## Results for crystals that contain silicon: maximum zone-centre phonon frequency without LO shift, shear modulus and longitudinal speed of sound

For 6 crystals that contain silicon, the table shows the maximum zone-centre phonon frequency without LO shift, shear modulus and longitudinal speed of sound. These were obtained from WC calculations in SIESTA.

| crystal | max. phonon at Γ, no LO shift (cm⁻¹) | shear modulus (GPa) | longitudinal speed of sound (km/s) |
|---|---|---|---|
| Si3Bi4 (P-43m) | 327.5 | 17.60 | 3.1 |
| Li2HgSiSe4 (I-42m) | 445.0 | 11.87 | 3.3 |
| Cu2HgSiSe4 (I-42m) | 399.6 | 21.03 | 4.1 |
| SrSi2 (CdI2 type) | 414.0 | 34.71 | 5.5 |
| NbWSi (P-62m) | 482.3 | 121.60 | 6.1 |
| WSi2 (I4/mmm) | 447.5 | 196.37 | 7.0 |

The maximum zone-centre phonon frequency without LO shift of NbWSi is 482.3 cm⁻¹, the highest in the table. The maximum zone-centre phonon frequency without LO shift of Si3Bi4 is 327.5 cm⁻¹, the lowest. In most cases, a higher maximum zone-centre phonon frequency without LO shift goes with a higher longitudinal speed of sound.

Li2HgSiSe4 and Cu2HgSiSe4 go against this tendency. The maximum zone-centre phonon frequency without LO shift of Li2HgSiSe4 is higher, 445.0 cm⁻¹ against 399.6 cm⁻¹. Yet its longitudinal speed of sound is lower, 3.3 km/s against 4.1 km/s. Compare Li2HgSiSe4 with WSi2. Their values of maximum zone-centre phonon frequency without LO shift are close, at 445.0 cm⁻¹ and 447.5 cm⁻¹. Their values of longitudinal speed of sound are not: 3.3 km/s and 7.0 km/s.